**Formation energy, minimum direct gap and volume per atom for crystals that contain zinc**

Listed below are 8 crystals that contain zinc with their formation energy, minimum direct gap and volume per atom. All values were calculated with revPBE+D3(BJ), using CP2K.

| crystal | formation energy (eV/atom) | minimum direct gap (eV) | volume per atom (Å³) |
|---|---|---|---|
| Zn2HgTe2Se (I-4m2) | -0.370 | 0.3 | 28.106 |
| Rb4ZnAsP (R3m) | -0.335 | 1.0 | 39.791 |
| Zn4CdSe4S (Imm2) | -0.657 | 1.2 | 22.838 |
| Zn2As2O7 (C2/m) | -1.051 | 2.2 | 12.219 |
| ZnTe (wurtzite) | -0.442 | 1.4 | 27.898 |
| Mg5Zn2O7 (I4/mmm) | -2.283 | 3.4 | 9.603 |
| Zn5TeSe4 (I-4m2) | -0.577 | 1.2 | 23.473 |
| Zn2GeP2Cl2 (C2) | -0.283 | 0.5 | 21.607 |

Crystals with a higher formation energy mostly have a smaller minimum direct gap. ZnTe goes against this. Its formation energy is higher than that of Zn4CdSe4S (-0.442 eV/atom against -0.657 eV/atom), yet its minimum direct gap is larger (1.4 eV against 1.2 eV). Mg5Zn2O7 has the largest minimum direct gap in the table, at 3.4 eV, and Zn2HgTe2Se the smallest, at 0.3 eV.